### Silver-doped crystals: maximum atomic spin moment and maximum gap near the Fermi level

In this exercise we work with 10 silver-doped crystals, whose maximum atomic spin moment and maximum gap near the Fermi level were computed at the PBEsol level in VASP.

| crystal | crystal structure | defect | max. spin moment of an atom (μB) | max. gap near the Fermi level (eV) |
|---|---|---|---|---|
| MgZnO2 | Pmc2_1 | Ag-doped, cell of 32 atoms | 0.3 | 1.5 |
| Cs2HgS2 | Pbam | Ag-doped, cell of 30 atoms | 0.2 | 2.0 |
| Cs2Mg2I3Br3 | P-6m2 | Ag-doped, cell of 30 atoms | 0.2 | 3.1 |
| CaZnO2 | P3m1 | Ag-doped, cell of 48 atoms | 0.3 | 1.2 |
| SiGeO4 | P2_1/c | Ag-doped, cell of 36 atoms | 0.4 | 2.0 |
| HfTiO4 | F-43m | Ag-doped, cell of 24 atoms | 0.8 | 3.6 |
| Mg2InSbN4 | Pmn2_1 | Ag-doped, cell of 64 atoms | 0.3 | 0.4 |
| Si3GeO8 | Cmmm | Ag-doped, cell of 48 atoms | 0.4 | 2.7 |
| MgSe | wurtzite | Ag-doped, cell of 48 atoms | 0.2 | 2.1 |
| ZnO | P4_2/mnm | Ag-doped, cell of 32 atoms | 0.3 | 0.4 |

Averaged over the 3 crystals that contain zinc, the maximum gap near the Fermi level comes to 1.0 eV, compared with 2.3 eV for the rest. Comparing maximum atomic spin moment with maximum gap near the Fermi level row by row, no consistent pattern appears.